Crystals that contain cobalt: density, net spin moment per atom and volume per atom

Here are 6 crystals that contain cobalt, each with its density, net spin moment per atom and volume per atom as calculated by PBE. The calculations were run in the unnamed plane-wave code.

```
crystal      structure  density (g/cm³)  net moment per atom (μB)  volume per atom (Å³)
InFeCo4NiSb       R-3m            9.178                       1.0                  13.3
CaCoPdAs2        I-4m2            6.528                       0.0                  18.1
MgZn4CoO6         P3m1            4.981                       0.3                  12.2
Fe7Co5Ni2         Cmmm            8.256                       2.1                  11.5
Mn3Zn2Co6Sb      P-3m1            8.753                       1.1                  12.2
Fe2Co5            C2/m            8.617                       1.9                  11.2
```

No crystal here exceeds CaCoPdAs2 in volume per atom, which reaches 18.1 Å³, and none falls below Fe2Co5, at 11.2 Å³. The net spin moment per atom and the volume per atom are broadly linked in an inverse way, in that crystals with a larger net spin moment per atom mostly show a smaller volume per atom. One exception is InFeCo4NiSb. Its net spin moment per atom of 1.0 μB is larger than the 0.3 μB of MgZn4CoO6, but its volume per atom, at 13.3 Å³, is larger than that of MgZn4CoO6, at 12.2 Å³. If we separate the 3 crystals that contain iron from the rest, the mean volume per atom comes to 12.0 Å³ for that group and 14.2 Å³ for the others. It is known that PBE gives slightly too large volumes, and hence slightly too low densities.